We have now completed PBEsol calculations in Quantum ESPRESSO for 11 crystals that contain yttrium, and the table below gives the resulting effective hole mass, band gap and volume per atom for each of them.

| crystal | structure | hole mass (mₑ) | band gap (eV) | volume per atom (Å³) |
|---|---|---|---|---|
| Ba3Y2O6 | I4/mmm | 1.45 | 2.615 | 18.3 |
| Y5GaN6 | P-6m2 | 0.31 | 0.981 | 16.0 |
| KY2AgO4 | C2/m | 1.80 | 2.029 | 14.8 |
| KYS2 | R-3m | 0.54 | 2.169 | 25.0 |
| YGaN2 | I4_1/amd | 0.53 | 1.557 | 12.3 |
| YF3 | Fm-3m | 2.33 | 5.852 | 10.4 |
| Y2AlGaO6 | P-6m2 | 1.15 | 2.964 | 12.0 |
| Y2TiSnO6 | R32 | 2.48 | 0.912 | 14.4 |
| YGa2InO6 | P-3m1 | 1.99 | 1.918 | 11.9 |
| YScAl4N6 | Pm | 0.43 | 1.220 | 9.9 |
| YAl2N3 | Cmc2_1 | 1.27 | 2.183 | 12.4 |

We see no clear relation between the effective hole mass and the volume per atom in this table.